# Crystals that contain silver compared by volume per atom, Fermi velocity and density of states near the Fermi level

The table below lists the volume per atom, Fermi velocity and density of states near the Fermi level of 12 crystals that contain silver. I calculate all values with RPBE in GPAW 26.7.0.

| crystal | structure | volume per atom (Å³) | mean Fermi velocity (×10⁵ m/s) | DOS within 0.2 eV of the Fermi level (states/eV per atom) |
|---|---|---|---|---|
| Ni2AgSn | F-43m | 15.50 | 5.452 | 0.7 |
| Co2AgSn | F-43m | 15.70 | 2.175 | 1.3 |
| TiAlAgRu | I-4m2 | 15.74 | 3.273 | 0.7 |
| AgRe | CsCl type | 16.09 | 4.784 | 1.0 |
| AgW | CsCl type | 16.90 | 3.562 | 1.3 |
| AgMo | CsCl type | 17.02 | 3.773 | 1.4 |
| LiAg2 | P-3m1 | 17.76 | 10.857 | 0.3 |
| AgPd2Sn | F-43m | 17.81 | 8.594 | 0.4 |
| AgHgO | half-Heusler | 18.07 | 6.380 | 0.3 |
| Cu2AgSn | P-6m2 | 19.18 | 8.556 | 0.4 |
| InAg2Au | P3m1 | 20.19 | 10.790 | 0.2 |
| AgAu2Sn | F-43m | 20.48 | 9.493 | 0.3 |

On the whole, the volume per atom rises with the Fermi velocity: where the Fermi velocity is higher, the volume per atom tends to be larger too. Against this tendency, Ni2AgSn has a higher Fermi velocity than AgW (5.452 ×10⁵ m/s against 3.562 ×10⁵ m/s) and yet a smaller volume per atom (15.50 Å³ against 16.90 Å³).